We use Quantum ESPRESSO with PBE to calculate the minimum direct gaps of 9 crystals that contain oxygen. The table shows the results. The crystal structures come from an earlier relaxation with PBEsol. Unlike the other columns, the mean atomic mass is not a calculated result but follows from the formula.

\begin{tabular}{lrrr}
\hline
crystal & structure & mean atomic mass (u) & minimum direct gap (eV) \\
\hline
LiAu3O2 & R-3m & 105.0 & 0.996 \\
ZnAlGaO4 & R3m & 32.3 & 2.003 \\
HfGeO4 & Pmn2\_1 & 52.5 & 2.173 \\
LiTaO3 & P4/mbm & 47.2 & 2.810 \\
SrMgZrHfO6 & Pmm2 & 47.8 & 3.329 \\
Hf2SnO6 & C222 & 63.5 & 3.773 \\
HfO2 & Pbca & 70.2 & 4.084 \\
HfO2 & Pca2\_1 & 70.2 & 4.791 \\
BAsO4 & I-4 & 25.0 & 4.968 \\
\hline
\end{tabular}

Sorting the crystals by minimum direct gap does not bring the mean atomic mass into any clear order. At 4.968 eV, the minimum direct gap of BAsO4 is the largest minimum direct gap in the table. The smallest minimum direct gap belongs to LiAu3O2, with 0.996 eV.